Crystals of space group P3m1: density, formation energy and mean nearest-neighbour distance

Here we have calculated the density, formation energy and mean nearest-neighbour distance for 12 crystals of space group P3m1, using PET-OMat-S as the method and UPET as the program, and collected the results in a table. One column needs no calculation at all: the mean atomic mass comes straight from the formula of each crystal.

| crystal | density (g/cm³) | formation energy (eV/atom) | mean atomic mass (u) | mean nearest-neighbour distance (Å) |
|---|---|---|---|---|
| Al3BN4 | 3.2 | -1.17 | 18.47 | 1.770 |
| TiSi4C5 | 3.3 | -0.18 | 22.03 | 1.911 |
| Ta2V3CN4 | 10.0 | -0.99 | 58.28 | 2.119 |
| VW3CN3 | 13.5 | -0.43 | 82.06 | 2.160 |
| CoNiPBr | 5.2 | 0.02 | 57.13 | 2.240 |
| Co3SiGe | 7.4 | -0.21 | 55.50 | 2.321 |
| Mg3Zn5SeS7 | 3.4 | -1.02 | 43.95 | 2.391 |
| LiAgCl2 | 3.2 | -1.28 | 46.43 | 2.441 |
| Ru2SiGe3 | 7.2 | 0.16 | 74.69 | 2.461 |
| SiGe3Sn2 | 4.9 | 0.08 | 80.57 | 2.549 |
| NiPdTeSe | 8.2 | -0.26 | 92.92 | 2.614 |
| In2Ag2Bi | 8.5 | 0.05 | 130.87 | 2.948 |

A similar mean atomic mass does not guarantee a similar density, as VW3CN3 and SiGe3Sn2 show. With 82.06 u and 80.57 u, their mean atomic mass hardly differs, but the density is 13.5 g/cm³ and 4.9 g/cm³ respectively. The mean atomic mass and the density generally go up together here: where the mean atomic mass is higher, the density is usually higher too.

Not every pair follows the trend, however. SiGe3Sn2 has a higher mean atomic mass than Co3SiGe, with 80.57 u compared with 55.50 u, but its density of 4.9 g/cm³ is lower than the 7.4 g/cm³ of Co3SiGe. Comparing SiGe3Sn2 and Co3SiGe, we find that SiGe3Sn2 has the heavier atoms but still the lower density. Density is the mean atomic mass divided by the volume per atom, and the volume per atom of SiGe3Sn2 is 27.21 Å³, compared with 12.45 Å³ for Co3SiGe. That difference in volume explains the result. The tendency also fails for NiPdTeSe compared with Ta2V3CN4. Here NiPdTeSe is the crystal with the higher mean atomic mass (92.92 u versus 58.28 u), and still its density is lower, since it comes to 8.2 g/cm³, whereas Ta2V3CN4 has 10.0 g/cm³. Why is NiPdTeSe less dense than Ta2V3CN4 even though its atoms are heavier? Density is the mean atomic mass divided by the volume per atom, and each atom of NiPdTeSe occupies 18.71 Å³, against 9.71 Å³ in Ta2V3CN4. The larger volume per atom accounts for the lower density.